Table of electron affinity, mean nearest-neighbour distance and minimum direct gap for films that contain oxygen

We ran r2SCAN calculations in the unnamed code for 19 films that contain oxygen. The table shows the resulting electron affinity, mean nearest-neighbour distance and minimum direct gap.

| crystal | crystal structure | film | electron affinity (eV) | mean nearest-neighbour distance (Å) | minimum direct gap (eV) |
|---|---|---|---|---|---|
| Cs2O(11-20) | R-3m | 8.2 Å | 0.955 | 2.656 | 1.136 |
| BaSrO2(11-20) | R-3m | 3.8 Å | 0.909 | 2.336 | 2.338 |
| Cs2CuAuO2(010) | C2/m | 11.6 Å | 1.165 | 2.219 | 1.132 |
| SrCa4O5(010) | C2/m | 3.4 Å | 1.098 | 2.162 | 2.692 |
| ScInO3(11-20) | R-3 | 10.7 Å | 3.995 | 2.050 | 2.845 |
| InCuO2(11-20) | P3m1 | 3.5 Å | 4.016 | 1.941 | 1.219 |
| HfTiO4(001) | P2/c | 10.3 Å | 3.645 | 1.938 | 2.646 |
| Li2PdO2(010) | Immm | 5.7 Å | 2.861 | 1.923 | 1.793 |
| MgZnO2(11-20) | P3m1 | 6.6 Å | 3.158 | 1.904 | 2.750 |
| Na3VO4(100) | I-42m | 10.0 Å | 2.258 | 1.904 | 3.301 |
| WPbO4(001) | I4_1/a | 6.0 Å | 3.535 | 1.903 | 4.111 |
| GaInO3(001) | C2/m | 17.7 Å | 5.593 | 1.892 | 1.159 |
| LiNbO3(11-20) | R3c | 7.7 Å | 4.131 | 1.873 | 3.366 |
| ScGaCu2O4(11-20) | P-3m1 | 7.7 Å | 3.098 | 1.870 | 1.280 |
| TaAlO4(010) | Pbcn | 16.9 Å | 3.553 | 1.851 | 3.828 |
| TiO2(001) | P4_2/mnm | 8.8 Å | 3.759 | 1.800 | 2.946 |
| MgSiO3(11-20) | R-3 | 7.1 Å | 2.686 | 1.760 | 4.209 |
| AlGaO3(010) | Cc | 11.2 Å | 3.701 | 1.728 | 3.740 |
| SnSiO4(110) | C222_1 | 5.1 Å | 5.208 | 1.696 | 3.634 |

MgSiO3(11-20) has the largest minimum direct gap here (4.209 eV). Cs2CuAuO2(010) has the smallest (1.132 eV). Where the minimum direct gap is larger, the mean nearest-neighbour distance is usually smaller. An example against the trend: ScInO3(11-20) has a minimum direct gap of 2.845 eV, GaInO3(001) one of 1.159 eV. The mean nearest-neighbour distance of ScInO3(11-20) is 2.050 Å, which is larger than 1.892 Å for GaInO3(001). Among the entries, 3 contain copper. Their minimum direct gap averages 1.210 eV, while the other crystals average 2.906 eV.